Density, formation energy and mean nearest-neighbour distance of crystals that contain tin

For 20 crystals that contain tin, the density, formation energy and mean nearest-neighbour distance were calculated with LDA. The calculations were run in SIESTA, and the results are collected in the table below. The mean atomic mass requires no calculation of the crystal. It is fixed by the composition.

| crystal | density (g/cm³) | formation energy (eV/atom) | mean atomic mass (u) | mean nearest-neighbour distance (Å) |
|---|---|---|---|---|
| PtSnTe4 (P-3m1) | 8.495 | -0.2259 | 137 | 2.84 |
| MoSnTe4 (P-6m2) | 7.455 | -0.0483 | 121 | 2.90 |
| GeSnO2 (P4mm) | 6.123 | -1.3960 | 56 | 2.12 |
| Sn2NCl (P-4m2) | 5.715 | -0.3952 | 72 | 2.37 |
| Mg4GeSnSe4O4 (Cm) | 3.958 | -1.5300 | 48 | 2.07 |
| SnC (P6_3/mmc) | 5.534 | 1.4099 | 65 | 2.06 |
| MgAu2Sn2Pb (R3m) | 9.992 | -0.2146 | 144 | 2.79 |
| TiSn2SeS5 (P3m1) | 4.589 | -0.7932 | 58 | 2.54 |
| Mg4SiGe2SnN8 (P1) | 4.375 | -1.0839 | 31 | 1.89 |
| InCuSn2 (P-6m2) | 7.629 | 0.0722 | 104 | 2.72 |
| ZrSn2S6 (P-3m1) | 4.464 | -0.9528 | 58 | 2.57 |
| MgZn2CdSn2O8 (C2/m) | 6.351 | -1.8842 | 45 | 2.02 |
| TiSnPbC (P3m1) | 7.787 | 0.4195 | 96 | 2.33 |
| Ni6MoSn (P2_1/m) | 10.104 | -0.1563 | 71 | 2.46 |
| SnBi2P2I2 (R3m) | 7.188 | -0.1344 | 122 | 2.93 |
| AgSnN (P6_3mc) | 8.581 | 0.2069 | 80 | 2.31 |
| Mn6GaSnC2 (P4/mmm) | 8.348 | -0.1009 | 54 | 2.04 |
| Sc2Ni2Sn (P4/mbm) | 6.832 | -0.6631 | 65 | 2.57 |
| SnPb2S3 (I4/mmm) | 7.029 | -0.6572 | 105 | 2.89 |
| Sn2TeS3 (Pmc2_1) | 5.297 | -0.4544 | 77 | 2.64 |

The mean nearest-neighbour distance ranges from 1.89 Å for Mg4SiGe2SnN8 to 2.93 Å for SnBi2P2I2. Where the mean nearest-neighbour distance is larger, the mean atomic mass is mostly higher too. The tendency does not hold for ZrSn2S6 and AgSnN: ZrSn2S6 has the larger mean nearest-neighbour distance, 2.57 Å against 2.31 Å, but a lower mean atomic mass, 58 u against 80 u. Sc2Ni2Sn and TiSnPbC likewise do not follow the tendency. With 2.57 Å, Sc2Ni2Sn has a larger mean nearest-neighbour distance than TiSnPbC, which reaches 2.33 Å. The mean atomic mass of Sc2Ni2Sn is nonetheless lower, at 65 u against 96 u.